Crystals with the wurtzite structure and their calculated lattice parameter c, minimum direct gap and minimum optical phonon frequency

This entry collects the lattice parameter c, minimum direct gap and minimum optical phonon frequency of 12 crystals with the wurtzite structure. The values are results of r2SCAN calculations performed with the unnamed code.

| crystal | c (Å) | minimum direct gap (eV) | min. optical phonon at Γ (cm⁻¹) |
|---|---|---|---|
| SnC | 5.836 | 1.2 | 102 |
| GaAs | 6.587 | 1.0 | 61 |
| InP | 6.845 | 1.1 | 54 |
| AgI | 7.597 | 1.9 | 18 |
| GaSb | 7.126 | 0.4 | 42 |
| ZnO | 5.211 | 1.2 | 92 |
| ZnS | 6.245 | 2.8 | 72 |
| AgBr | 7.112 | 1.6 | 13 |
| SiGe | 6.455 | 0.8 | 78 |
| CuI | 7.001 | 1.7 | 37 |
| ZnSe | 6.573 | 1.9 | 55 |
| AlSb | 7.177 | 1.4 | 51 |

- Crystals with a higher minimum optical phonon frequency tend, on the whole, to have a smaller lattice parameter c.
- An exception is found in AlSb and AgBr. The minimum optical phonon frequency of AlSb is higher (51 cm⁻¹ against 13 cm⁻¹), but its lattice parameter c, at 7.177 Å, is larger than that of AgBr, at 7.112 Å.
- Of the crystals in the table, AgI has the largest lattice parameter c, at 7.597 Å, and ZnO the smallest, at 5.211 Å.
- In the series ZnO 5.211 Å, ZnS 6.245 Å, ZnSe 6.573 Å, only one element changes, descending one group of the periodic table, and the lattice parameter c increases at each step.